Calculated volume per atom and density for crystals that contain aluminium

We calculated volume per atom and density for 13 crystals that contain aluminium with PBE, running the unnamed code. The values follow.

| crystal | structure | volume per atom (Å³) | density (g/cm³) |
|---|---|---|---|
| Al10Ni4Pd4PtRu | Pm | 13.54 | 7.52 |
| Al5P2 | P6mm | 16.71 | 2.79 |
| Al3Te2 | R-3m | 24.52 | 4.55 |
| ScAl4 | C2/m | 17.71 | 2.87 |
| AlCo4 | I4/mmm | 14.40 | 6.06 |
| Na2MnAlC6N6 | Fm-3m | 15.94 | 1.85 |
| AlRu2 | rutile | 16.96 | 7.48 |
| Be2AlI | P6/mmm | 26.95 | 2.65 |
| Al2Pt | P31m | 15.32 | 9.00 |
| Al4Cl | P6/mmm | 22.57 | 2.11 |
| ScAl3F | P4_2/mcm | 28.68 | 1.68 |
| AlCu3 | Pmmm | 12.61 | 7.16 |
| Al4NiPd3 | P4/mmm | 13.99 | 7.21 |

Broadly, density falls as volume per atom rises. An exception is Al3Te2. Its volume per atom, 24.52 Å³, is larger than that of Na2MnAlC6N6, 15.94 Å³, but its density, 4.55 g/cm³, is higher than the 1.85 g/cm³ of Na2MnAlC6N6. Al3Te2 has the larger volume per atom but is still the denser of the two, because its atoms are heavier on average: 67.23 u against 17.75 u for Na2MnAlC6N6. Al2Pt and AlCu3 are also an exception: Al2Pt has the larger volume per atom (15.32 Å³ against 12.61 Å³), yet its density is higher (9.00 g/cm³ against 7.16 g/cm³). The higher density of Al2Pt compared with AlCu3, despite its larger volume per atom, comes from heavier atoms: a mean atomic mass of 83.01 u against 54.41 u. Of all entries, ScAl3F has the largest volume per atom (28.68 Å³) and AlCu3 the smallest (12.61 Å³). With volume per atom 16.71 Å³ for Al5P2 and 16.96 Å³ for AlRu2, the two are close, yet their densities differ clearly: 2.79 g/cm³ against 7.48 g/cm³.